# Volume per atom, formation energy and shear modulus in a set of crystals of space group P2/m

For 15 crystals of space group P2/m, I calculated volume per atom, formation energy and shear modulus with PET-MAD-S 1.6+D3(BJ) in UPET 0.3.1, and the table collects them.

| crystal | volume per atom (Å³) | formation energy (eV/atom) | shear modulus (GPa) |
|---|---|---|---|
| CaCdI4 | 37.6 | -1.5379 | 8.4 |
| MgZnCl4 | 21.4 | -1.8102 | 15.6 |
| BiSbTe3 | 34.0 | -0.2236 | 15.7 |
| Na3Li3I2Cl4 | 22.1 | -1.9402 | 15.8 |
| ZrPtSn2Se8 | 25.2 | -0.6816 | 17.2 |
| BiSbTeSeS | 28.9 | -0.2852 | 18.2 |
| BiSbTeSe2 | 29.7 | -0.2861 | 18.6 |
| AsPTe3 | 26.8 | 0.0801 | 19.6 |
| ScSbTeSe2 | 27.4 | -0.9471 | 20.6 |
| ZrPtS4 | 20.8 | -1.1094 | 24.5 |
| HfPtS4 | 20.5 | -1.1192 | 24.5 |
| PtSnS4 | 20.7 | -0.5733 | 29.1 |
| YSc2InN4 | 12.4 | -1.6480 | 125.5 |
| YSc2AlN4 | 11.4 | -1.8694 | 137.7 |
| YSc2Al3N6 | 10.8 | -1.6127 | 144.8 |

For CaCdI4 the shear modulus is 8.4 GPa, the lowest in the set, whereas YSc2Al3N6 reaches 144.8 GPa, the highest. Mostly, the crystals with a larger volume per atom show a lower shear modulus. Not every crystal follows the trend. For BiSbTeSe2 the volume per atom is 29.7 Å³, larger than the 21.4 Å³ of MgZnCl4, and still its shear modulus (18.6 GPa) is higher than that of MgZnCl4 (15.6 GPa). The 3 crystals that contain yttrium have a mean shear modulus of 136.0 GPa, the others one of 19.0 GPa.